The table below lists the gap between filled and empty levels and maximum atomic spin moment of 9 point defects in crystals that contain sodium. All values were calculated with SCAN in VASP. The structures were not relaxed at the level used here. They were relaxed beforehand with r2SCAN.

| crystal | crystal structure | defect | gap between filled and empty levels (eV) | max. spin moment of an atom (μB) |
|---|---|---|---|---|
| NaNO3 | R-3c | Hg-doped, cell of 40 atoms | 0.521 | 0.43 |
| NaNO2 | Imm2 | Na interstitial, cell of 33 atoms | 0.029 | 0.23 |
| Na2CdSiO4 | C222_1 | In-doped, cell of 32 atoms | 0.026 | 0.20 |
| Na2MoO4 | spinel | Ta-doped, cell of 56 atoms | 0.000 | 0.20 |
| NaH | rock salt | Sn-doped, cell of 32 atoms | 0.000 | 0.28 |
| NaReO4 | I4_1/a | 6.25% N | 1.012 | 0.53 |
| KNa2AsO4 | I-42m | Sn-doped, cell of 32 atoms | 0.000 | 0.19 |
| KNa4Cl5 | R-3m | Cd-doped, cell of 30 atoms | 0.692 | 0.38 |
| Na14Mn2O9 | P-3 | Na vacancy (site 3 of 3), cell of 24 atoms | 0.230 | 4.32 |

A larger maximum atomic spin moment usually goes together with a larger gap between filled and empty levels in this table. The tendency does not hold for Sn-doped NaH and In-doped Na2CdSiO4. Of the two, Sn-doped NaH has the larger maximum atomic spin moment, at 0.28 μB compared with 0.20 μB. Its gap between filled and empty levels, however, is smaller: 0.000 eV compared with 0.026 eV.